## Distance to the site's neighbours, change in volume per atom and maximum gap near the Fermi level in a set of point defects in crystals that contain sulfur

The table gives calculated distance to the site's neighbours, change in volume per atom and maximum gap near the Fermi level for 10 point defects in crystals that contain sulfur. The calculations were done in VASP at the PBE level.

| crystal | crystal structure | defect | mean distance to neighbours (Å) | change in volume (%) | max. gap near the Fermi level (eV) |
|---|---|---|---|---|---|
| Cd4TeS3 | Amm2 | 8.33% I | 3.0705 | 3.594 | 0.22 |
| MgZnSeS | Pmm2 | Sb-doped, cell of 32 atoms | 2.8070 | 2.294 | 1.04 |
| FeS2 | Pa-3 | Ir-doped, cell of 24 atoms | 2.3476 | 2.046 | 0.22 |
| Zn3Se2S | Imm2 | 10% Sb | 2.5842 | 1.583 | 1.00 |
| Sr4Se3S | R-3m | I-doped, cell of 32 atoms | 3.2875 | 1.516 | 2.19 |
| ZnS | P6_3mc | 6.25% Ga | 2.4481 | 1.512 | 1.62 |
| Zn2SeS | P-4m2 | As-doped, cell of 32 atoms | 2.4204 | 0.854 | 1.17 |
| Mg2TeS | Cm | 25% Bi | 2.8230 | 0.656 | 0.73 |
| ZnHgS2 | Cm | Al-doped, cell of 36 atoms | 2.3400 | -0.264 | 0.65 |
| TlBiS2 | R-3m | 25% P, +1.5% biaxial strain in the (0001) plane | 2.9221 | -4.079 | 0.25 |

On average, the maximum gap near the Fermi level is 1.35 eV for the 4 crystals that contain selenium and 0.61 eV for the rest. For these crystals, the maximum gap near the Fermi level does not follow the distance to the site's neighbours in any obvious way.